# Computed electron affinity, ionisation energy and minimum direct gap for films with (001) faces

For each of 18 films with (001) faces, the table gives the electron affinity, ionisation energy and minimum direct gap, computed with PBEsol using the GPAW 26.7.0 code. Each structure had first been relaxed with r2SCAN, a separate method from that used for the calculations themselves.

<table>
<tr><th>crystal</th><th>crystal structure</th><th>film</th><th>electron affinity (eV)</th><th>ionisation energy (eV)</th><th>minimum direct gap (eV)</th></tr>
<tr><td>AlN(001)</td><td>rock salt</td><td>14.2 Å</td><td>1.153</td><td>4.879</td><td>3.77</td></tr>
<tr><td>CaSO4(001)</td><td>Cmcm</td><td>10.5 Å</td><td>1.491</td><td>7.007</td><td>6.13</td></tr>
<tr><td>BaGeO3(001)</td><td>P2_12_12_1</td><td>12.8 Å</td><td>1.735</td><td>5.143</td><td>3.51</td></tr>
<tr><td>NaI(001)</td><td>rock salt</td><td>12.8 Å</td><td>2.404</td><td>6.080</td><td>3.68</td></tr>
<tr><td>MgSiO3(001)</td><td>C2/c</td><td>7.4 Å</td><td>2.803</td><td>5.848</td><td>3.22</td></tr>
<tr><td>InCl(001)</td><td>Cmcm</td><td>20.3 Å</td><td>3.437</td><td>4.903</td><td>1.54</td></tr>
<tr><td>SiGeO4(001)</td><td>P2/c</td><td>4.7 Å</td><td>3.641</td><td>7.584</td><td>3.94</td></tr>
<tr><td>MgZnO2(001)</td><td>–</td><td>8 Å, Zn at the surface</td><td>3.655</td><td>5.016</td><td>2.67</td></tr>
<tr><td>SiO2(001)</td><td>P4_12_12</td><td>5.3 Å</td><td>3.972</td><td>7.700</td><td>3.74</td></tr>
<tr><td>HfO2(001)</td><td>Pbca</td><td>15.1 Å</td><td>4.027</td><td>7.288</td><td>3.35</td></tr>
<tr><td>NaReO4(001)</td><td>I4_1/a</td><td>8.7 Å</td><td>4.551</td><td>8.080</td><td>3.53</td></tr>
<tr><td>AgCl(001)</td><td>rock salt</td><td>11.1 Å</td><td>4.635</td><td>5.587</td><td>2.10</td></tr>
<tr><td>HfSnO4(001)</td><td>P2_1/m</td><td>13.6 Å</td><td>4.713</td><td>6.799</td><td>2.09</td></tr>
<tr><td>AlSiP3(001)</td><td>Pnma</td><td>9.1 Å</td><td>4.820</td><td>5.063</td><td>0.55</td></tr>
<tr><td>SnS2(001)</td><td>Fd-3m</td><td>7.8 Å</td><td>4.874</td><td>5.827</td><td>0.95</td></tr>
<tr><td>AgReO4(001)</td><td>I4_1/a</td><td>8.7 Å</td><td>5.299</td><td>7.130</td><td>1.96</td></tr>
<tr><td>GeO2(001)</td><td>P4_12_12</td><td>10.8 Å</td><td>5.468</td><td>7.730</td><td>2.28</td></tr>
<tr><td>NaBiF6(001)</td><td>Fm-3m</td><td>4.3 Å</td><td>6.219</td><td>9.394</td><td>3.19</td></tr>
</table>

Of all the crystals here, NaBiF6(001) has the largest electron affinity, at 6.219 eV, and AlN(001) the smallest electron affinity, at 1.153 eV. As a loose trend, the electron affinity is smaller in those crystals whose minimum direct gap is larger. The comparison of NaBiF6(001) with InCl(001) goes against the trend. With 3.19 eV to 1.54 eV, NaBiF6(001) has the larger minimum direct gap, but with 6.219 eV to 3.437 eV, its electron affinity is the larger of the two.